## Crystals that contain tin: formation energy, elastic constant C12 and elastic constant C33

The table lists formation energy, elastic constant C12 and elastic constant C33 for 18 crystals that contain tin. We compute every value with SevenNet-l3i5, running SevenNet 0.13.0.

| crystal | formation energy (eV/atom) | C12 (GPa) | C33 (GPa) |
|---|---|---|---|
| Ge4Sn5C (R3m) | 0.294 | 46.27 | 102.11 |
| Ge3Sn3As8 (R3) | 0.134 | 19.24 | 45.18 |
| GeSn (wurtzite) | 0.009 | 42.44 | 88.79 |
| FeCoSn2 (P6/mmm) | −0.104 | 108.45 | 187.15 |
| NiCu2AuSn4 (P3m1) | −0.121 | 76.71 | 122.70 |
| Ti3Mn3Sn2 (P-6m2) | −0.166 | 68.06 | 168.01 |
| Ti4Cr2AlSn (R-3m) | −0.214 | 133.65 | 212.90 |
| FePdSn2 (P6/mmm) | −0.224 | 95.48 | 128.20 |
| Ni4SiSn (P-6m2) | −0.276 | 219.07 | 296.58 |
| Ti6GaSn (P-6m2) | −0.352 | 109.61 | 166.16 |
| Zn5SnTe6 (P3m1) | −0.416 | 33.71 | 73.35 |
| ZrSnSe4 (P-4m2) | −0.632 | 76.21 | 72.46 |
| CaZrPd2Sn2 (R3m) | −0.768 | 69.99 | 99.70 |
| ZnCuSn2O6 (R3) | −1.282 | 156.97 | 186.75 |
| TiGe2SnO6 (P4/mmm) | −1.437 | 165.27 | 298.86 |
| MgZn2SnO4 (P3m1) | −1.573 | 64.28 | 144.30 |
| BaCaSn2O6 (P4/mmm) | −2.123 | 86.27 | 272.57 |
| Sr2ZrSnO6 (P4/mmm) | −2.692 | 117.21 | 291.56 |

Elastic constant C12 and elastic constant C33 tend to move together here: a higher elastic constant C12 usually comes with a higher elastic constant C33. One exception shows up with ZrSnSe4 and Ge4Sn5C: ZrSnSe4 has the higher elastic constant C12 (76.21 GPa against 46.27 GPa), and still its elastic constant C33 is lower, 72.46 GPa against 102.11 GPa. If we scan the elastic constant C12 column, Ni4SiSn comes out on top and Ge3Sn3As8 ends up at the bottom.